## Calculated minimum direct gaps of crystals of four elements

This table gives the minimum direct gaps of 9 crystals of four elements, as obtained from r2SCAN calculations carried out in VASP 6.6.1. The crystal structures used here had been relaxed beforehand with PBEsol. The mean atomic mass in the table is not a result of the calculations. It follows directly from the chemical formula.

```
crystal,minimum direct gap (eV),mean atomic mass (u)
Be3Hg2Se3S2 (R3m),0.20,72.9
ZrTiPb2O6 (I4mm),2.99,64.9
Sr2ZrSnO6 (Fm-3m),5.05,48.1
Zr2HfTiO8 (R-3m),2.44,44.7
Y3Sc2GaN6 (Cm),1.29,42.5
BaCaTi2O6 (Pm),2.65,36.9
Li2WGeO6 (P4/m),2.68,36.6
NaLaTi2O6 (Amm2),2.64,35.4
Sc5Al2InN8 (I-4m2),2.87,31.6
```

We find no clear connection between the minimum direct gap and the mean atomic mass for these crystals. The minimum direct gap ranges from 0.20 eV for Be3Hg2Se3S2 to 5.05 eV for Sr2ZrSnO6.